### Calculation results for films that contain tellurium, electron affinity and band gap

The table lists the electron affinity and band gap of 9 films that contain tellurium. All values were calculated with r2SCAN in VASP 6.6.1. Before these calculations, the structures had been relaxed with PBE.

| crystal | crystal structure | film | electron affinity (eV) | band gap (eV) |
|---|---|---|---|---|
| Hg3TeSe2(110) | – | 7 Å, Se at the surface | 4.92 | 0.7 |
| Mg2Zn8Te5S5(11-20) | – | 8 Å, Te at the surface | 3.10 | 2.8 |
| Cd3Hg2Te4Se(100) | I-4m2 | 9.3 Å | 4.23 | 1.2 |
| SrCdGeTe4(100) | – | 13 Å, Te at the surface | 4.83 | 0.8 |
| GaInTe2(11-20) | R-3m | 4.3 Å | 4.72 | 0.8 |
| Ge3TeSeS(010) | Cm | 6.0 Å | 4.44 | 0.7 |
| HfGeTe4(110) | Cmc2_1 | 3.8 Å | 3.76 | 1.5 |
| Bi2TeO2(101) | I4/mmm | 3.8 Å | 3.69 | 1.2 |
| MgCd2Te3(11-20) | P3m1 | 9.3 Å | 3.61 | 2.1 |

The electron affinity ranges from 3.10 eV for Mg2Zn8Te5S5(11-20) to 4.92 eV for Hg3TeSe2(110). The electron affinity tends to fall as the band gap rises. It is mostly smaller where the band gap is larger. Check SrCdGeTe4(100) and Ge3TeSeS(010) for yourself. SrCdGeTe4(100) has the larger band gap (0.8 eV, against 0.7 eV for Ge3TeSeS(010)), yet its electron affinity (4.83 eV) is larger than that of Ge3TeSeS(010) (4.44 eV). Split the table in two. The 3 crystals that contain selenium average 4.53 eV in electron affinity. The others average 3.95 eV.